Using VASP 6.6.1 with optB86b-vdW, we calculated the density of states near the Fermi level and Fermi velocity of 9 crystals that contain tantalum. The table summarises these values. The crystal structures used here had been relaxed beforehand with r2SCAN. Unlike the other columns, the mean atomic mass needs no calculation of the crystal. The formula fixes it.

```
crystal,DOS within 0.2 eV of the Fermi level (states/eV per atom),mean atomic mass (u),mean Fermi velocity (×10⁵ m/s)
TaNbSi2 (R-3m),0.644,83,4.85
Ta2CN (P3m1),0.572,97,3.45
TaN (wurtzite),0.216,97,2.85
TaWN2 (P3m1),0.765,98,2.56
TaNbAs2 (R-3m),0.879,106,4.79
Ta2C (CdI2 type),0.240,125,4.52
TaPd2 (I4/mmm),0.531,131,3.98
TaRu (Imma),0.659,141,4.09
Ta2NbIr (Heusler),0.454,162,3.55
```

- The highest Fermi velocity in the table belongs to TaNbSi2 (4.85 ×10⁵ m/s). The lowest Fermi velocity belongs to TaWN2 (2.56 ×10⁵ m/s).
- We find no clear connection between the density of states near the Fermi level and the Fermi velocity in these crystals.
- For the 3 crystals that contain nitrogen, the mean Fermi velocity comes to 2.95 ×10⁵ m/s. The remaining crystals average 4.30 ×10⁵ m/s.